The calculations covered 9 crystals of three elements. They were done in UPET with PET-OMAD-S. The table records the maximum zone-centre phonon frequency without LO shift, elastic constant C12 and minimum optical phonon frequency for each.

| crystal | structure | max. phonon at Γ, no LO shift (cm⁻¹) | C12 (GPa) | min. optical phonon at Γ (cm⁻¹) |
|---|---|---|---|---|
| NiIrRu2 | P-6m2 | 259.43 | 197 | 126.8 |
| MgHgO2 | R-3m | 654.81 | 47 | 121.2 |
| TiTaAg2 | P-6m2 | 209.79 | 154 | 57.5 |
| Mg2BrCl3 | P-6m2 | 347.33 | 37 | 47.3 |
| ZrSn3S8 | R-3m | 321.98 | 24 | 44.0 |
| MgIrAs2 | R3m | 266.26 | 108 | 41.1 |
| Zn3Pt3Sn2 | R3m | 217.97 | 151 | 16.8 |
| Ti2P4Te | P-6m2 | 494.24 | 93 | −144.7 |
| RbLiH2 | P4/mmm | 906.69 | 13 | −532.8 |

A higher maximum zone-centre phonon frequency without LO shift generally went with a lower elastic constant C12. This was a tendency, not a strict rule. MgHgO2 went against this. Its maximum zone-centre phonon frequency without LO shift was higher than that of ZrSn3S8 (654.81 cm⁻¹ against 321.98 cm⁻¹). Yet its elastic constant C12 was higher: 47 GPa against 24 GPa. The elastic constant C12 was highest for NiIrRu2 (197 GPa) and lowest for RbLiH2 (13 GPa).

We read the negative entries in the table as imaginary frequencies. Where they appeared, the structure was not stable in this form.